# Table of maximum zone-centre phonon frequency without LO shift, Fermi velocity and density of states near the Fermi level for crystals that contain nickel

The following table gives calculated values for 20 crystals that contain nickel: the maximum zone-centre phonon frequency without LO shift, Fermi velocity and density of states near the Fermi level, obtained with LDA in VASP. The mean atomic mass in the table is fixed by the formula of each crystal, so no calculation is needed for it.

```
crystal     structure  max. phonon at Γ, no LO shift (cm⁻¹)  mean Fermi velocity (×10⁵ m/s)  mean atomic mass (u)  DOS within 0.2 eV of the Fermi level (states/eV per atom)
CoNi3      Cu3Au type                                   301                           2.222                    59                                                       1.48
Ni3Pd      Cu3Au type                                   286                           2.536                    71                                                       1.68
NbAl2Ni         I-4m2                                   378                           2.933                    51                                                       0.83
AlNi2Mo       Heusler                                   315                           3.339                    60                                                       0.81
NiRu2           P-3m1                                   266                           3.737                    87                                                       1.36
CoNiSn2        P4/mmm                                   194                           3.851                    89                                                       0.64
NiRu           P4/mmm                                   250                           4.022                    80                                                       1.27
AlNi2W        Heusler                                   316                           4.116                    82                                                       0.63
NiW            P4/mmm                                   230                           4.399                   121                                                       0.88
InNi2Cu        P4/mmm                                   259                           4.613                    74                                                       0.33
NiCu2Hg        P4/mmm                                   232                           5.809                    97                                                       0.30
NiGeAs   half-Heusler                                   189                           6.248                    69                                                       0.58
Ni2CuSn       Heusler                                   233                           6.537                    75                                                       0.51
NiPdSi2          P4mm                                   401                           6.543                    55                                                       0.27
Ni2AgSn       Heusler                                   215                           6.628                    86                                                       0.52
NiSi2        fluorite                                   334                           6.696                    38                                                       0.29
Ni2AuSn       Heusler                                   204                           7.063                   108                                                       0.50
NiSn        NiAs type                                   266                           7.083                    89                                                       0.51
MgNiSb   half-Heusler                                   263                           7.114                    68                                                       0.45
NiPdSi   half-Heusler                                   300                           7.213                    64                                                       0.57
```

On the whole, the mean atomic mass and the maximum zone-centre phonon frequency without LO shift move in opposite directions: where the mean atomic mass is higher, the maximum zone-centre phonon frequency without LO shift is mostly lower. An exception can be seen in NiSn and NiGeAs. With a mean atomic mass of 89 u against 69 u, NiSn has the higher mean atomic mass, and still its maximum zone-centre phonon frequency without LO shift is higher: 266 cm⁻¹ against 189 cm⁻¹ for NiGeAs. Going down the group in the series Ni2CuSn 233 cm⁻¹, Ni2AgSn 215 cm⁻¹, Ni2AuSn 204 cm⁻¹, the maximum zone-centre phonon frequency without LO shift falls without interruption.